I computed mean nearest-neighbour distances for 13 crystals of four elements with PBE+D3(BJ), using GPAW. The results are in the table. The mean atomic mass is not a calculated result. It follows from the formula. Whether each of these crystals can be made is open. Calculations of this kind do not answer it, and some crystals are purely theoretical.

```
crystal,structure,mean atomic mass (u),mean nearest-neighbour distance (Å)
TiW3Te4Se4,Pmm2,118.8,2.597
Re4Te3Se2S3,P3m1,115.1,2.517
ReMoTe2S2,Cm,100.2,2.489
AlAuPI,R3m,95.5,2.631
Ga6In2Te3Se5,P3m1,89.1,2.551
GaIn3As3P,Pmm2,83.7,2.514
Cs2Ag2Br3Cl3,Fmm2,82.8,2.749
TaSnSeS3,P3m1,79.1,2.559
HfSn3Se3S5,Cm,77.7,2.596
ZrSn2Se3S3,P3m1,73.5,2.634
VMoSe3S,P3m1,69.3,2.460
TiSnSe2S2,P2/m,64.8,2.526
VInN2Cl2,Cm,44.1,2.066
```

The mean nearest-neighbour distance does not track the mean atomic mass here, as far as I can see. The mean nearest-neighbour distance ranges from 2.066 Å for VInN2Cl2 to 2.749 Å for Cs2Ag2Br3Cl3.